# Computed mean nearest-neighbour distance and interlayer binding energy for sheets that contain selenium

The table lists mean nearest-neighbour distance and interlayer binding energy for 8 sheets that contain selenium. All values were calculated with PBE+D3(BJ) in the unnamed plane-wave code.

```
crystal                     form  mean nearest-neighbour distance (Å)  binding energy of the two layers (J/m²)
WSeS          parallel, S over W                               2.4535                                   0.5532
GeSeS    turned 180°, Se over Se                               2.4807                                   0.3546
InSe        parallel, Se over In                               2.6610                                   0.2986
HfSe2    turned 180°, Se over Se                               2.6727                                   0.2776
BiSbSe3  turned 180°, Se over Se                               2.8590                                   0.2204
ZnSnSe2     parallel, Se over Se                               2.5624                                   0.2083
GaSe        parallel, Se over Se                               2.4601                                   0.1978
GaInSe2  turned 180°, Se over Se                               2.5708                                   0.1951
```

The interlayer binding energy ranges from 0.1951 J/m² for GaInSe2 to 0.5532 J/m² for WSeS. No clear link between mean nearest-neighbour distance and interlayer binding energy appears in these data. WSeS and GaSe have nearly the same mean nearest-neighbour distance, 2.4535 Å and 2.4601 Å. Their interlayer binding energy differs clearly, 0.5532 J/m² against 0.1978 J/m².